## The bulk modulus and formation energy of crystals of space group R3 that contain oxygen from calculation

We calculated the bulk modulus and formation energy of 8 crystals of space group R3 that contain oxygen with MACE-MPA-0 in MACE 0.3.16 and list the results below.

```
crystal         bulk modulus (GPa)  formation energy (eV/atom)
Na3LiNb2Sb2O12               126.6                       -2.16
ScAlIn2O6                    169.8                       -2.52
NaTaNbAgO6                    77.4                       -2.37
MgSn2PbO6                    108.5                       -1.86
La2LuAlO6                    132.1                       -3.42
ZrZn2SiO6                    186.5                       -2.42
NaLiGeTeO6                    51.0                       -1.72
ScTiAl2O6                    184.2                       -3.19
```

- The formation energy broadly decreases as the bulk modulus increases across the table.
- Compared with La2LuAlO6, ZrZn2SiO6 has a higher bulk modulus (186.5 GPa against 132.1 GPa) but a higher formation energy (-2.42 eV/atom against -3.42 eV/atom), contrary to the trend.
- Crystals that contain aluminium, 3 in number, average -3.04 eV/atom in formation energy, while the remainder average -2.11 eV/atom.
- ZrZn2SiO6 and ScTiAl2O6 have nearly the same bulk modulus, 186.5 GPa and 184.2 GPa, but clearly different values of formation energy, -2.42 eV/atom and -3.19 eV/atom.
- The lowest formation energy, -3.42 eV/atom, belongs to La2LuAlO6, and the highest, -1.72 eV/atom, to NaLiGeTeO6.